### Young's modulus and elastic constant C11 for a set of crystals that contain sulfur

For 7 crystals that contain sulfur, the Young's modulus and elastic constant C11 were calculated with CHGNet 0.3.0+D3(BJ) using the chgnet package. The results are given in the table.

| crystal | Young's modulus (GPa) | C11 (GPa) |
|---|---|---|
| Mg2SeS (R3m) | 14 | 49 |
| Hg2SeS (R3m) | 26 | 68 |
| MgZnSeS (P3m1) | 29 | 73 |
| ZnCdSeS (P3m1) | 39 | 78 |
| CdS (zinc blende) | 54 | 80 |
| Al2SeS (P-3m1) | 46 | 93 |
| Zn2SeS (R3m) | 42 | 107 |

With 107 GPa, the elastic constant C11 of Zn2SeS is the highest in the set. With 49 GPa, that of Mg2SeS is the lowest. A higher elastic constant C11 is mostly accompanied by a higher Young's modulus in this table. An exception is Zn2SeS: its elastic constant C11 is higher than that of CdS (107 GPa against 80 GPa), yet its Young's modulus is lower (42 GPa against 54 GPa).